Calculated gap between filled and empty levels, maximum atomic spin moment, change in volume per atom and distance to the site's neighbours for point defects in crystals that contain hafnium

Here are 6 point defects in crystals that contain hafnium with their gap between filled and empty levels, maximum atomic spin moment, change in volume per atom and distance to the site's neighbours. The values come from r2SCAN+rVV10 calculations run in the unnamed code.

```
crystal  crystal structure                      defect  gap between filled and empty levels (eV)  max. spin moment of an atom (μB)  change in volume (%)  mean distance to neighbours (Å)
HfO2              P4_2/nmc                    6.25% Fe                                      1.08                               3.2                 0.609                           1.8092
HfSiO4            I4_1/amd  Ru-doped, cell of 48 atoms                                      1.39                               2.6                -0.470                           2.2084
Hf3N4                I-43d  Cr-doped, cell of 28 atoms                                      0.10                               2.0                -0.720                           2.2894
HfSe2            CdI2 type  Re-doped, cell of 54 atoms                                      0.62                               2.0                -0.722                           2.5856
HfS3                P2_1/m  Si-doped, cell of 32 atoms                                      0.38                               0.6                 0.526                           2.7796
HfS2             CdI2 type  Ba-doped, cell of 27 atoms                                      0.12                               0.3                 4.646                           3.1389
```

Of all the crystals listed, Ba-doped HfS2 has the largest change in volume per atom and Re-doped HfSe2 the smallest change in volume per atom: 4.646 % and -0.722 %, respectively. There's no clear trend linking the change in volume per atom to the maximum atomic spin moment among these crystals.